Here are 7 sheets that contain iodine, each with its electron affinity, layer spacing and ionisation energy as calculated by LDA. The calculations were run in CP2K.

```
crystal       form  electron affinity (eV)  layer spacing (Å)  ionisation energy (eV)
Bi2PICl2  2 layers                    4.27              10.63                   5.198
LaIO      2 layers                    3.08               8.96                   6.727
CdI2      3 layers                    4.19               6.73                   6.374
YBiI6     2 layers                    3.73               6.72                   6.563
BiI3      3 layers                    4.19               6.71                   6.455
SbI3      3 layers                    4.20               6.67                   6.157
MnI2      3 layers                    4.56               6.61                   5.484
```

Crystals with a larger electron affinity tend to have a lower ionisation energy. Compare MnI2 and Bi2PICl2: the electron affinity is larger for MnI2 (4.56 eV, against 4.27 eV), while the ionisation energy is higher (5.484 eV, against 5.198 eV).